This table gives the minimum direct gaps of 15 crystals of two elements as calculated with vdW-DF2 in SIESTA. Before these calculations, the crystal structures had been relaxed with PBEsol. The column of mean atomic mass comes from the formula, not from the calculations.

| crystal | structure | minimum direct gap (eV) | mean atomic mass (u) |
|---|---|---|---|
| Si7Sn | Cm | 0.6 | 39 |
| SiO2 | P6_222 | 5.6 | 20 |
| Si7Ge | Cm | 0.9 | 34 |
| SnC | P6_3mc | 1.1 | 65 |
| TiO2 | P6_222 | 3.5 | 27 |
| Si7Ge | R3m | 1.5 | 34 |
| Pb2O3 | Cmcm | 1.1 | 92 |
| SiC | P3m1 | 2.7 | 20 |
| SiO2 | rutile | 5.6 | 20 |
| SiSn | P3m1 | 0.5 | 73 |
| HfC | P6_3mc | 0.8 | 95 |
| SiGe | Imm2 | 0.7 | 50 |
| PbTe | rock salt | 0.8 | 167 |
| SiGe | P3m1 | 1.2 | 50 |
| GeO2 | P6_222 | 2.7 | 35 |

As a rule, where the minimum direct gap is larger, the mean atomic mass is lower. Pb2O3 and Si7Sn go against this tendency: Pb2O3 has the larger minimum direct gap (1.1 eV against 0.6 eV), yet its mean atomic mass is higher, 92 u against 39 u.

The tendency is broken by PbTe and SiSn as well. Here the larger minimum direct gap belongs to PbTe, 0.8 eV as opposed to 0.5 eV, whereas the mean atomic mass is higher for PbTe (167 u) than for SiSn (73 u). Averaged over the 5 crystals that contain oxygen, the minimum direct gap is 3.7 eV, and over the remaining ones it is 1.1 eV.